The table lists the outward shift of the neighbours and maximum shift of a host atom of 13 point defects in crystals that contain cadmium, calculated with Stillinger-Weber in LAMMPS 22 Jul 2025.

```json
[
  {"crystal": "Cd4HgTe3Se2", "crystal structure": "Imm2", "defect": "Hg-on-Cd antisite (site 2 of 4), cell of 30 atoms", "mean outward shift of neighbours (Å)": 0.00, "max. shift of a host atom (Å)": 0.0},
  {"crystal": "Cd3HgSeS3", "crystal structure": "P3m1", "defect": "Cd vacancy (next to 4 S), cell of 31 atoms", "mean outward shift of neighbours (Å)": 0.02, "max. shift of a host atom (Å)": 0.0},
  {"crystal": "ZnCdTeSe", "crystal structure": "R3m", "defect": "Cd-on-Te antisite, cell of 28 atoms", "mean outward shift of neighbours (Å)": 0.03, "max. shift of a host atom (Å)": 0.0},
  {"crystal": "Cd6TeSe2S3", "crystal structure": "Cm", "defect": "S-on-Se antisite (site 2 of 2), cell of 36 atoms", "mean outward shift of neighbours (Å)": -0.06, "max. shift of a host atom (Å)": 0.1},
  {"crystal": "Cd6TeSe3S2", "crystal structure": "Pm", "defect": "S-on-Se antisite (site 3 of 3), cell of 24 atoms", "mean outward shift of neighbours (Å)": -0.05, "max. shift of a host atom (Å)": 0.1},
  {"crystal": "Zn2CdHgS4", "crystal structure": "Cm", "defect": "S vacancy (next to 3 Cd and 1 Zn), +1% biaxial strain in the (10-10) plane, cell of 31 atoms", "mean outward shift of neighbours (Å)": -0.02, "max. shift of a host atom (Å)": 0.1},
  {"crystal": "Zn2CdSe3", "crystal structure": "P3m1", "defect": "Se vacancy (next to 3 Cd and 1 Zn), cell of 23 atoms", "mean outward shift of neighbours (Å)": -0.07, "max. shift of a host atom (Å)": 0.1},
  {"crystal": "Zn3CdTe2SeS", "crystal structure": "Cm", "defect": "Se-on-Te antisite, cell of 32 atoms", "mean outward shift of neighbours (Å)": -0.13, "max. shift of a host atom (Å)": 0.1},
  {"crystal": "Zn2Cd2TeS3", "crystal structure": "Pmm2", "defect": "Cd vacancy (next to 2 S and 2 Te), cell of 31 atoms", "mean outward shift of neighbours (Å)": -0.13, "max. shift of a host atom (Å)": 0.4},
  {"crystal": "Zn2Cd2SeS3", "crystal structure": "Pmm2", "defect": "Cd vacancy (next to 2 S and 2 Se), cell of 31 atoms", "mean outward shift of neighbours (Å)": -0.17, "max. shift of a host atom (Å)": 0.4},
  {"crystal": "Zn3Cd3SeS5", "crystal structure": "P3m1", "defect": "Cd vacancy (site 2 of 3), cell of 35 atoms", "mean outward shift of neighbours (Å)": -0.46, "max. shift of a host atom (Å)": 0.5},
  {"crystal": "CdZnS2", "crystal structure": "P3m1", "defect": "Cd vacancy (site 3 of 4), cell of 47 atoms", "mean outward shift of neighbours (Å)": -0.46, "max. shift of a host atom (Å)": 0.5},
  {"crystal": "HgCdTe2", "crystal structure": "Cm", "defect": "Hg vacancy (site 2 of 3), cell of 35 atoms", "mean outward shift of neighbours (Å)": -0.58, "max. shift of a host atom (Å)": 0.6}
]
```

The calculated outward shift of the neighbours was largest for the Cd-on-Te antisite in ZnCdTeSe (0.03 Å) and smallest for the Hg vacancy in HgCdTe2 (-0.58 Å). As a tendency, the outward shift of the neighbours was smaller for crystals with a larger maximum shift of a host atom. The mean outward shift of the neighbours was -0.10 Å for the 9 crystals that contain selenium, and -0.30 Å for the rest.